The table lists the calculated defect formation energy and outward shift of the neighbours of 12 point defects in crystals that contain niobium. All values were obtained with PBE in the unnamed code.

```
crystal,crystal structure,defect,defect formation energy (eV),mean outward shift of neighbours (Å)
HfNbCrN3,P3m1,"Cr vacancy, cell of 23 atoms",-0.3,0.1
TaNbC,C2/m,"Nb vacancy, +1.5% biaxial strain in the (11-20) plane, cell of 23 atoms",4.7,0.1
Ta3Nb2C5,R-3m,"Ta vacancy (site 2 of 2), cell of 39 atoms",4.5,0.0
Ta7NbC8,C2/m,"C vacancy (site 3 of 4), cell of 31 atoms",0.6,0.0
TiTa2NbC4,R3m,"Nb vacancy, cell of 31 atoms",5.2,0.0
NbMo,Cmmm,"Nb-on-Mo antisite, cell of 32 atoms",0.2,0.0
Nb2AsP,Imm2,"As vacancy, +2% biaxial strain in the (001) plane, cell of 35 atoms",3.9,0.0
NbMoN2,Pmm2,"N vacancy (next to 2 Mo and 4 Nb), cell of 31 atoms",2.4,0.0
NbCrW2P2,P4mm,"Cr-on-Nb antisite, cell of 24 atoms",0.9,0.0
Hf2Nb3WN6,P3m1,"W-on-Hf antisite (site 1 of 2), cell of 48 atoms",2.7,0.0
YNbBe2Si2,P-3m1,"Be-on-Si antisite, cell of 24 atoms",1.1,-0.1
NbPO5,P4/nmm,"O vacancy (next to 1 P), cell of 27 atoms",4.4,-0.3
```

- The Nb vacancy in TiTa2NbC4 shows the highest defect formation energy in the table, 5.2 eV. The lowest defect formation energy, -0.3 eV, belongs to the Cr vacancy in HfNbCrN3.
- Ordering the crystals by outward shift of the neighbours gives no recognisable order in the defect formation energy.
- The 4 crystals that contain tantalum have a mean defect formation energy of 3.8 eV, the others a mean of 1.9 eV.

Each defect is neutral, and its energy assumes that atoms are exchanged with the pure elements.